Here we look at 10 germanium vacancies. For each one the table gives maximum shift of a host atom and outward shift of the neighbours, calculated with Tersoff using LAMMPS 22 Jul 2025.

```
crystal,crystal structure,defect,max. shift of a host atom (Å),mean outward shift of neighbours (Å)
SiGe,R3m,"Ge vacancy (site 1 of 4), cell of 31 atoms",0.14,0.139
Si3Ge5,Cm,"Ge vacancy (site 1 of 5), cell of 31 atoms",0.17,0.103
SiGe2,I-4m2,"Ge vacancy (next to 4 Si), cell of 29 atoms",0.19,0.191
Si5Ge3,Cmm2,"Ge vacancy (next to 1 Ge and 3 Si), cell of 31 atoms",0.20,0.174
SiGe3,Cm,"Ge vacancy (site 3 of 9), cell of 35 atoms",0.20,0.155
Si7Ge,R3m,"Ge vacancy, cell of 31 atoms",0.22,0.137
Si3Ge,R3,"Ge vacancy (site 2 of 3), cell of 23 atoms",0.24,0.209
SiGe7,Pmm2,"Ge vacancy (site 4 of 5), +3% biaxial strain in the (100) plane, cell of 31 atoms",0.26,0.243
Si4Ge,C2,"Ge vacancy, cell of 29 atoms",0.61,-0.133
Ge,Ia-3,"Ge vacancy, cell of 31 atoms",1.16,-0.387
```

We find no clear trend connecting maximum shift of a host atom and outward shift of the neighbours for these crystals.